Crystals of three elements: shear modulus, minimum direct gap, bulk modulus and volume per atom

The table covers 8 crystals of three elements. Their shear modulus, minimum direct gap, bulk modulus and volume per atom were obtained from calculations with PBE in the unnamed code.

| crystal | shear modulus (GPa) | minimum direct gap (eV) | bulk modulus (GPa) | volume per atom (Å³) |
|---|---|---|---|---|
| Zr3TiO8 (C222) | 42 | 2.933 | 174 | 13.83 |
| Cd2TeSe (P-4m2) | 14 | 0.401 | 39 | 32.89 |
| GaInS3 (R-3) | 25 | 0.448 | 76 | 20.77 |
| Mg3CdO4 (P2/m) | 83 | 1.833 | 140 | 10.74 |
| ScAl3O6 (R3) | 114 | 5.205 | 206 | 9.47 |
| Al2InAs3 (Imm2) | 34 | 0.884 | 61 | 25.30 |
| BiVO4 (Pbcn) | 32 | 2.609 | 75 | 13.78 |
| Al2SbP (R3m) | 36 | 0.363 | 61 | 25.23 |

The largest minimum direct gap belongs to ScAl3O6 and the smallest minimum direct gap to Al2SbP. Crystals with a higher bulk modulus tend to have a larger minimum direct gap as well. GaInS3 and Al2InAs3 do not follow this: GaInS3 has the higher bulk modulus (76 GPa against 61 GPa), but its minimum direct gap is smaller (0.448 eV against 0.884 eV). GaInS3 and BiVO4 have nearly the same bulk modulus (76 GPa and 75 GPa) but clearly different minimum direct gaps (0.448 eV and 2.609 eV). Splitting the table into the 4 crystals that contain oxygen and the rest gives mean minimum direct gaps of 3.145 eV and 0.524 eV.